Data on crystals that contain molybdenum: volume per atom and density

For 14 crystals that contain molybdenum, the volume per atom and density given here were obtained from PBEsol calculations carried out with VASP. The mean atomic mass is fixed by the formula of each crystal and is therefore not a calculated quantity.

| crystal | structure | volume per atom (Å³) | mean atomic mass (u) | density (g/cm³) |
|---|---|---|---|---|
| Pt6WMo2 | C2/m | 14.90 | 171.8 | 19.1 |
| W5Mo | C2/m | 15.66 | 169.2 | 17.9 |
| Ir3Mo | Cu3Au type | 14.26 | 168.2 | 19.6 |
| WMo2 | CdI2 type | 15.49 | 125.2 | 13.4 |
| Re3MoTe4S4 | R3m | 21.14 | 107.8 | 8.5 |
| NbMo3 | Pm-3n | 16.15 | 95.2 | 9.8 |
| TaWMoC3 | R3 | 10.59 | 82.8 | 13.0 |
| MoSiGe | P4mm | 14.07 | 65.6 | 7.7 |
| NbV4Mo | F-43m | 14.30 | 65.4 | 7.6 |
| TaMo2B6 | R-3m | 8.80 | 48.6 | 9.2 |
| Al3W2MoO12 | C2/m | 9.98 | 40.9 | 6.8 |
| CrWMo2O12 | P4 | 13.16 | 38.7 | 4.9 |
| Ti4MoN5 | R-3m | 9.40 | 35.7 | 6.3 |
| MoS2O9 | Cmmm | 11.38 | 25.3 | 3.7 |

At one end of the range stands Ir3Mo, whose density of 19.6 g/cm³ is the highest in the table, and at the other end MoS2O9, with 3.7 g/cm³. In general, a higher density goes along with a higher mean atomic mass in this set. TaWMoC3 and Re3MoTe4S4 go against this: TaWMoC3 has the higher density of the two (13.0 g/cm³ against 8.5 g/cm³), yet its mean atomic mass is lower (82.8 u against 107.8 u). With a volume per atom of 21.14 Å³, against 10.59 Å³ for TaWMoC3, Re3MoTe4S4 ends up less dense even though its atoms are heavier. Density equals mean atomic mass divided by volume per atom, and here the volume wins. The comparison of TaMo2B6 with MoSiGe yields an exception too, because the density of TaMo2B6 is higher (9.2 g/cm³ against 7.7 g/cm³) and yet its mean atomic mass is lower, 48.6 u as opposed to 65.6 u for MoSiGe. Density is the mean atomic mass over the volume per atom, so MoSiGe can be less dense than TaMo2B6 while having heavier atoms only if they take up more room. They do, at 14.07 Å³ per atom against 8.80 Å³. Taken separately, the 3 crystals that contain oxygen average 5.1 g/cm³ in density, and the rest average 12.0 g/cm³.